**Calculated formation energy and band gap for crystals that contain caesium**

Table of formation energy and band gap, calculated with PBE+D3 in VASP, covering 9 crystals that contain caesium.

```
crystal                     formation energy (eV/atom)  band gap (eV)
CsPbCl3 (cubic perovskite)                     -1.7022          2.084
CsCuCl3 (cubic perovskite)                     -1.2343          0.000
Cs2Sn2Br3Cl3 (P4mm)                            -1.5603          0.536
Cs2Sn2Br3Cl3 (P-4m2)                           -1.5586          0.643
Cs3RbH4 (Pm-3m)                                -0.1757          1.845
CsRb3H4 (Pm-3m)                                -0.1738          2.472
Cs2Sn2Br3Cl3 (Pmmm)                            -1.5612          0.507
CsCaCl3 (cubic perovskite)                     -2.4909          5.417
CsHgCl3 (cubic perovskite)                     -1.3178          0.000
```

Range of formation energy: from -2.4909 eV/atom for CsCaCl3 up to -0.1738 eV/atom for CsRb3H4. The formation energy does not follow the band gap in any obvious way across these crystals.